### Young's modulus, longitudinal speed of sound and density in a set of crystals that contain germanium

This table covers 8 crystals that contain germanium. For each crystal it gives the Young's modulus, longitudinal speed of sound and density. The values come from calculations with PET-OMAD-S, run in UPET 0.3.1.

| crystal | structure | Young's modulus (GPa) | longitudinal speed of sound (km/s) | density (g/cm³) |
|---|---|---|---|---|
| SiGe3O8 | Immm | 351 | 8.6 | 5.7 |
| TiMoSiGe | P3m1 | 174 | 5.9 | 6.7 |
| RuGe | CsCl type | 225 | 5.6 | 10.7 |
| Si3Ge5SnPb | Cm | 79 | 4.4 | 5.3 |
| Si2Ge3Pb | Cm | 76 | 4.3 | 5.5 |
| BaSiGe | R3m | 73 | 4.2 | 4.8 |
| Pd8Ge4Sn3Pb | Cm | 102 | 4.1 | 10.1 |
| GeSn3Pb3 | Cm | 36 | 2.8 | 7.0 |

- Crystals with a higher longitudinal speed of sound mostly have a higher Young's modulus as well.
- Compare Si2Ge3Pb with Pd8Ge4Sn3Pb. The longitudinal speed of sound is higher for Si2Ge3Pb (4.3 km/s against 4.1 km/s). The Young's modulus is lower for Si2Ge3Pb (76 GPa against 102 GPa). This runs against the tendency.
- Of the crystals in the table, 4 contain lead. For these, the Young's modulus averages 73 GPa. For the rest, it averages 206 GPa.